We calculated the density, volume per atom and formation energy for 7 crystals of four elements with rev-vdW-DF2 in VASP 6.6.1, and the results are listed below. The mean atomic mass in the table is not a result of the calculations. It follows directly from the chemical formula.

| crystal | structure | density (g/cm³) | mean atomic mass (u) | volume per atom (Å³) | formation energy (eV/atom) |
|---|---|---|---|---|---|
| AuGe2SbO5 | P3m1 | 6.5 | 60.4 | 15.46 | -0.761 |
| Ge2Sn3Se5S5 | P3m1 | 5.0 | 70.4 | 23.17 | -0.303 |
| GeAs2Te2S2 | R-3m | 5.6 | 77.4 | 23.06 | -0.073 |
| TaSnSe2S2 | P3m1 | 6.4 | 87.0 | 22.49 | -0.647 |
| TiWTe3S | P-3m1 | 7.3 | 107.8 | 24.35 | -0.524 |
| MnBi2P2I2 | R-3m | 6.8 | 112.7 | 27.67 | -0.188 |
| TiTaMo2Te8 | Pmm2 | 7.6 | 120.1 | 26.16 | -0.341 |

The density runs from 5.0 g/cm³ for Ge2Sn3Se5S5 up to 7.6 g/cm³ for TiTaMo2Te8. There is a tendency here: a higher mean atomic mass usually goes along with a higher density. GeAs2Te2S2 and AuGe2SbO5 go against this. With 77.4 u, GeAs2Te2S2 has the higher mean atomic mass (for AuGe2SbO5 it is 60.4 u), but the density of GeAs2Te2S2, 5.6 g/cm³, is lower than that of AuGe2SbO5, 6.5 g/cm³. You might expect the crystal with heavier atoms to be denser. For GeAs2Te2S2 and AuGe2SbO5 it goes the other way, because the atoms of GeAs2Te2S2 take up more room (23.06 Å³ against 15.46 Å³). Density is simply mean atomic mass divided by volume per atom, so the volume wins here. We can split the table into two groups: 3 crystals that contain germanium, with a mean density of 5.7 g/cm³, and the rest, with a mean of 7.0 g/cm³.